Below are 10 crystals that contain indium. The band gaps in the table come from PBE calculations run in FLEUR MaX-R8.1. The crystal structures were relaxed with PBEsol beforehand, and these calculations use those geometries. The mean atomic mass is given by the composition, so it does not come out of the calculations.

```
crystal          structure  band gap (eV)  mean atomic mass (u)
In2Bi                P-6m2          0.000                 146.2
In2Ag2Au3Sb3          C2/m          0.000                 140.2
AlInBi2                R3m          0.000                 139.9
In2Cu         antifluorite          0.000                  97.7
CaIn2             P6_3/mmc          0.000                  89.9
Y2Sc2InN5           I4/mmm          0.271                  45.3
YSc2InN4            I4/mmm          0.673                  43.7
YSc3InN5               R3m          0.543                  40.9
AlInB4As2P4          P-4m2          0.181                  38.2
Sc3Al3In2N8           C2/m          1.238                  34.8
```

The 4 crystals that contain scandium have a mean band gap of 0.681 eV, against 0.030 eV for the rest. There is a tendency for the band gap to be smaller where the mean atomic mass is higher. The trend breaks for YSc2InN4 and AlInB4As2P4. Although YSc2InN4 has the higher mean atomic mass of the two (43.7 u and 38.2 u), its band gap is larger, at 0.673 eV against 0.181 eV.